For 6 films with (110) faces that contain hydrogen, the table gives the surface energy and minimum direct gap. These values come from calculations with PBEsol, carried out in GPAW 26.7.0.

```
crystal       crystal structure    film  surface energy (J/m²)  minimum direct gap (eV)
KHS(110)                 P2_1/m   9.5 Å                   0.12                     3.20
Cs2PtH6(110)              Fm-3m   6.3 Å                   0.16                     3.93
KH(110)               rock salt   4.0 Å                   0.29                     2.84
NaHS(110)                P2_1/m   8.7 Å                   0.15                     3.21
CaH2(110)              fluorite  11.4 Å                   0.64                     0.54
LiH(110)              rock salt   4.2 Å                   0.84                     2.67
```

No crystal in the table exceeds Cs2PtH6(110) in minimum direct gap, which reaches 3.93 eV there, and none falls below CaH2(110), at 0.54 eV. On the whole, crystals with a larger minimum direct gap have a lower surface energy, though there are exceptions. The tendency does not always hold. For Cs2PtH6(110) the minimum direct gap is 3.93 eV, for KHS(110) it is 3.20 eV. The surface energy of Cs2PtH6(110) is 0.16 J/m², which is higher than the 0.12 J/m² of KHS(110).